Using MACE-MPA-0 in MACE 0.3.16, we calculate the maximum zone-centre phonon frequency without LO shift, lattice parameter a and Debye temperature for each of 13 crystals with the rock-salt structure. The table shows the values.

| crystal | max. phonon at Γ, no LO shift (cm⁻¹) | a (Å) | elastic Debye temperature (K) |
|---|---|---|---|
| YS | 240 | 5.54 | 380.96 |
| NiH | 425 | 3.73 | 500.47 |
| GaAs | 107 | 5.33 | 294.71 |
| VC | 468 | 4.16 | 927.10 |
| NaCl | 146 | 5.71 | 298.59 |
| InN | 212 | 4.69 | 475.93 |
| YBi | 127 | 6.35 | 206.77 |
| MgO | 330 | 4.26 | 885.59 |
| SnSe | 38 | 6.05 | 201.88 |
| PbS | 24 | 6.02 | 205.20 |
| ZrN | 413 | 4.61 | 607.54 |
| CrN | 223 | 4.11 | 398.62 |
| InTe | 67 | 6.30 | 161.34 |

We see Debye temperature and maximum zone-centre phonon frequency without LO shift move together in most rows: a crystal with a higher Debye temperature usually has a higher maximum zone-centre phonon frequency without LO shift. InN and YS go against this tendency. The Debye temperature of InN is higher (475.93 K against 380.96 K), yet its maximum zone-centre phonon frequency without LO shift is lower (212 cm⁻¹ against 240 cm⁻¹). Of all entries, VC shows the highest maximum zone-centre phonon frequency without LO shift (468 cm⁻¹) and PbS the lowest maximum zone-centre phonon frequency without LO shift (24 cm⁻¹).